## Point defects in crystals that contain germanium and their calculated change in volume per atom and distance to the site's neighbours

For 14 point defects in crystals that contain germanium, the change in volume per atom and distance to the site's neighbours were calculated with SevenNet-l3i5 using SevenNet, and the results are collected in the table below.

\begin{tabular}{lrrrr}
\hline
crystal & crystal structure & defect & change in volume (\%) & mean distance to neighbours (Å) \\
\hline
Si10GeC & Cm & B-doped, cell of 36 atoms & -2.89 & 2.06 \\
BeCu2GeSe4 & I-42m & P-doped, cell of 32 atoms & -0.93 & 2.26 \\
GeSn & P3m1 & 25\% In, +1\% biaxial strain in the (0001) plane & -0.29 & 2.79 \\
SiGe3 & R-3m & Ga-doped, +1\% biaxial strain in the (0001) plane, cell of 32 atoms & 0.03 & 2.47 \\
Si3Ge & Cmcm & 8.33\% P & 0.05 & 2.44 \\
LiTaGeO5 & C2/c & Co-doped, cell of 32 atoms & 0.42 & 2.02 \\
SiGe6Sn & P3m1 & Al-doped, cell of 32 atoms & 0.65 & 2.54 \\
Ge7Sn & Amm2 & 3.57\% As & 0.69 & 2.57 \\
Ge3N4 & Fd-3m & 12.5\% C & 1.07 & 1.97 \\
LaCrGe3 & P6\_3/mmc & 25\% W & 1.32 & 2.61 \\
Nb3Ge & Pm-3n & Bi-doped, cell of 32 atoms & 1.81 & 3.00 \\
SiGe3O8 & R-3 & Sb-doped, cell of 24 atoms & 3.33 & 2.04 \\
WSiGe & Cmmm & 25\% Sn & 3.80 & 2.75 \\
HfGeO4 & Cmmm & Bi-doped, cell of 24 atoms & 6.16 & 2.25 \\
\hline
\end{tabular}

Among these crystals, the distance to the site's neighbours is largest for Bi-doped Nb3Ge (3.00 Å) and smallest for Ge3N4 with 12.5% C (1.97 Å). There is no evident relation in this table between the change in volume per atom of a crystal and its distance to the site's neighbours. Averaged over the 3 crystals that contain oxygen, the distance to the site's neighbours is 2.10 Å. For the others, the mean is 2.50 Å.